# Table of lattice parameter a, lattice parameter b, density and formation energy for crystals of space group Immm

We calculated lattice parameter a, lattice parameter b, density and formation energy for 10 crystals of space group Immm. The method was r2SCAN+SOC. The program was the unnamed code. The results are listed below.

| crystal | a (Å) | b (Å) | density (g/cm³) | formation energy (eV/atom) |
|---|---|---|---|---|
| Li9Bi2Sb | 4.70 | 6.635 | 4.54 | -0.6434 |
| Hf2AlSi2 | 3.84 | 5.565 | 8.83 | -0.6749 |
| Lu2AlSi2 | 4.00 | 5.616 | 7.65 | -0.7442 |
| Sc2AlSi2 | 3.93 | 5.516 | 3.29 | -0.7444 |
| Zr2AlSi2 | 3.87 | 5.604 | 5.14 | -0.7979 |
| Ti2VC3 | 3.01 | 4.263 | 5.22 | -0.8963 |
| ZrTi2C3 | 3.16 | 4.484 | 5.53 | -0.9786 |
| Ti2TaC3 | 3.10 | 4.375 | 8.26 | -1.0093 |
| HfTi2C3 | 3.14 | 4.450 | 7.84 | -1.0296 |
| Sc3In2N5 | 3.23 | 4.581 | 6.07 | -1.2460 |

The lattice parameter a ranges from 3.01 Å for Ti2VC3 to 4.70 Å for Li9Bi2Sb. Where the lattice parameter a is larger, the lattice parameter b is usually larger too. Sc2AlSi2 and Hf2AlSi2 are one exception to this. The lattice parameter a of Sc2AlSi2 is larger (3.93 Å against 3.84 Å). Its lattice parameter b is smaller (5.516 Å against 5.565 Å).